For each of 9 point defects in crystals that contain boron, the maximum shift of a host atom, defect formation energy and outward shift of the neighbours given in the table were obtained from PBE calculations carried out with the unnamed plane-wave code.

| crystal | crystal structure | defect | max. shift of a host atom (Å) | defect formation energy (eV) | mean outward shift of neighbours (Å) |
|---|---|---|---|---|---|
| Re7B3 | P6_3mc | Re vacancy (site 3 of 3), cell of 39 atoms | 0.2 | 2.0 | -0.23 |
| Al2RuB6 | R-3m | B-on-Al antisite, cell of 36 atoms | 0.6 | 0.4 | -0.05 |
| Fe3CoB2 | Fmm2 | Fe vacancy (next to 4 B, 4 Co and 7 Fe), cell of 35 atoms | 0.2 | 1.9 | -0.04 |
| Ni2B | I4/mcm | Ni vacancy, cell of 23 atoms | 0.1 | 1.6 | -0.03 |
| Ta2VB6 | R-3m | V vacancy, cell of 35 atoms | 0.0 | 0.9 | -0.03 |
| BP | I-4m2 | B vacancy, +1.5% biaxial strain in the (001) plane, cell of 31 atoms | 0.0 | 3.9 | 0.04 |
| Mg6Zn2BN | P4/mmm | Zn vacancy, cell of 39 atoms | 0.2 | 0.3 | 0.10 |
| AlGaB4N6 | Cm | N vacancy (site 4 of 6), cell of 35 atoms | 0.6 | 4.3 | 0.18 |
| GaBSb2 | P-4m2 | Sb-on-Ga antisite, cell of 64 atoms | 0.2 | 1.9 | 0.23 |

No consistent tendency in the outward shift of the neighbours can be read from the defect formation energy for this set of crystals. The highest defect formation energy in the table belongs to the N vacancy in AlGaB4N6, with 4.3 eV. At the other end of the range lies the Zn vacancy in Mg6Zn2BN, with 0.3 eV.

All defects are taken as neutral. Their energies are given for atoms exchanged with the pure elements.